**Calculated band gaps of crystals that contain scandium**

Calculated values of the band gaps are presented for 20 crystals that contain scandium. The calculations were carried out with VASP 6.6.1 at the PBE level. All structures had been optimised with PBEsol before the present calculations. Unlike the other columns, the mean atomic mass is determined by the formula and not by calculation.

```
crystal      structure  mean atomic mass (u)  band gap (eV)
La2ScAlO6          R-3                 44.58           4.40
KScZr2O6          Amm2                 36.25           3.48
BaSrScTaO6       F-43m                 54.69           3.18
ScAlInN3          Imm2                 38.13           1.93
ScGaN2            R-3m                 35.67           1.44
LiScTe2            R3m                 76.77           1.28
Ba2ScNbO6         Pmm2                 50.85           1.12
Sc2InN3           C2/m                 41.13           0.85
Y2Sc3InN6           Cm                 42.63           0.68
YSc3AlN5            Cm                 32.08           0.34
Sc3AlGa2N6        C2/m                 32.11           0.34
ScGe2Sb3Se8       C222                 84.80           0.16
ScNbInC          P-6m2                 66.17           0.00
ScCrGe2           Cmcm                 60.55           0.00
Sc2V2CuPt       P4/mmm                 75.07           0.00
ScAs          P6_3/mmc                 59.94           0.00
LiSc            P4/nmm                 25.95           0.00
ScAlIn2O6       P4/mmm                 39.76           0.00
YScN2           P4/mmm                 40.47           0.00
ScHfTi2Si4          Pm                 53.94           0.00
```

For the crystals listed, knowledge of the mean atomic mass gives little indication of the band gap. KScZr2O6 and ScGaN2 have nearly the same mean atomic mass (36.25 u and 35.67 u) but clearly different values of the band gap (3.48 eV and 1.44 eV).